The table lists density and volume per atom for 19 crystals that contain scandium, calculated with PBE in VASP. Unlike the other columns, mean atomic mass is fixed by the formula.

| crystal | structure | density (g/cm³) | mean atomic mass (u) | volume per atom (Å³) |
|---|---|---|---|---|
| CsSc | Pmma | 2.642 | 88.9 | 55.90 |
| CsSc | R-3m | 3.646 | 88.9 | 40.51 |
| ScSbTe3 | cubic perovskite | 4.977 | 109.9 | 36.67 |
| ScBiTe3 | cubic perovskite | 6.227 | 127.3 | 33.96 |
| ScInTeSe | Cm | 5.357 | 91.6 | 28.39 |
| ScGa5S | Cmmm | 3.744 | 60.8 | 26.97 |
| Sc3Te2 | P-6m2 | 5.076 | 78.0 | 25.52 |
| Rb3Sc2N3 | P4mm | 3.165 | 48.5 | 25.47 |
| Sc4Mo | P6/mmm | 3.843 | 55.2 | 23.83 |
| ScAl3F | P4mm | 2.058 | 29.0 | 23.38 |
| Sc2Ta | I4/mcm | 6.567 | 90.3 | 22.83 |
| Sc3B2Br3 | P-6m2 | 3.887 | 49.5 | 21.16 |
| Sc2Cu3 | P6/mmm | 4.495 | 56.1 | 20.73 |
| Sc3Re | P6/mmm | 6.568 | 80.3 | 20.29 |
| Sc2GaP3 | P-6m2 | 3.942 | 42.1 | 17.73 |
| Sc3SiF | P6_3/mmc | 3.634 | 36.4 | 16.63 |
| ScGaO | P4/nmm | 4.454 | 43.6 | 16.24 |
| ScSi4O | P6/mmm | 3.101 | 28.9 | 15.47 |
| ScSi4O | F-43m | 3.349 | 28.9 | 14.32 |

- The largest volume per atom in the table belongs to CsSc (Pmma) (55.90 Å³), the smallest to ScSi4O (F-43m) (14.32 Å³).
- Mean atomic mass and volume per atom tend to rise together: where mean atomic mass is higher, volume per atom is usually larger.
- Sc3Re and Rb3Sc2N3 go against this tendency. Sc3Re has the higher mean atomic mass (80.3 u against 48.5 u), yet its volume per atom is smaller: 20.29 Å³ against 25.47 Å³.
- Averaged over the 3 crystals that contain oxygen, volume per atom is 15.34 Å³. Over the remaining crystals it is 27.50 Å³.
- The mean atomic mass of CsSc (Pmma) and Sc2Ta is almost equal, 88.9 u and 90.3 u. Their volume per atom differs clearly: 55.90 Å³ against 22.83 Å³.